The table lists surface energy and minimum direct gap for 12 films that contain tellurium, all calculated with r2SCAN in VASP.

| crystal | crystal structure | film | surface energy (J/m²) | minimum direct gap (eV) |
|---|---|---|---|---|
| TiRuTe(110) | half-Heusler | 6.4 Å | 1.401 | 0.242 |
| Cd2TeSe(110) | Pmn2_1 | 8.0 Å | 0.536 | 1.308 |
| HgCdTe2(11-20) | P3m1 | 9.2 Å | 0.171 | 1.463 |
| SnPbTeSe(11-20) | R3m | 4.4 Å | 0.180 | 1.505 |
| ZnCdHgTe3(11-20) | P3m1 | 9.0 Å | 0.202 | 1.528 |
| Cd3TeSeS(100) | Imm2 | 8.7 Å | 0.323 | 1.569 |
| ZnCd2Te3(100) | Imm2 | 8.9 Å | 0.268 | 1.966 |
| MgCd2Te2Se(010) | Cm | 11.2 Å | 0.329 | 2.136 |
| Zn2TeSe(11-20) | R3m | 8.3 Å | 0.308 | 2.214 |
| Mg2Cd3Te5(11-20) | R3m | 6.9 Å | 0.338 | 2.261 |
| Zn3TeSeS(100) | Imm2 | 4.0 Å | 0.312 | 2.365 |
| Zn2BeTeS2(010) | Imm2 | 3.9 Å | 0.351 | 2.378 |

No clear relation between minimum direct gap and surface energy was found in this table. In surface energy, the table spanned 0.171 J/m² (HgCdTe2(11-20)) to 1.401 J/m² (TiRuTe(110)).